For 12 crystals that contain chlorine, the table gives the volume per atom, elastic constant C44, elastic constant C11 and elastic constant C12 as calculated with SevenNet-0. The calculations were run in SevenNet 0.13.0.

```
crystal	structure	volume per atom (Å³)	C44 (GPa)	C11 (GPa)	C12 (GPa)
Cd2Ge2N3Cl3	R3	17.4	7	159	84
Ca2ZnCl2O2	I4/mmm	16.8	25	142	84
LuScPCl	R3m	19.8	31	88	50
Ca2PbCl6	P-3m1	26.9	22	50	28
Cs2TiPCl	P-6m2	37.6	6	32	25
Cs2Sn2BrCl5	I4/mmm	36.7	3	30	21
SrCl2	fluorite	29.2	11	71	20
Cs2ClF	R-3m	35.6	8	26	14
NaCl	rock salt	23.0	12	49	14
CaCl2	fluorite	25.7	3	88	13
Rb2ClF	P4/mbm	29.0	1	31	6
KCl	rock salt	32.3	4	32	4
```

The two ends of the volume per atom column are Cs2TiPCl, whose value of 37.6 Å³ is the largest, and Ca2ZnCl2O2, whose value of 16.8 Å³ is the smallest. Across most of the table, the crystals with a higher elastic constant C11 are the ones with a smaller volume per atom.

One exception is Cs2TiPCl compared with Cs2ClF: its elastic constant C11 is higher, 32 GPa against 26 GPa, but its volume per atom of 37.6 Å³ is larger than the 35.6 Å³ of Cs2ClF. Among the crystals, 3 contain caesium. Their mean volume per atom is 36.6 Å³, compared with 24.5 Å³ for the remaining ones.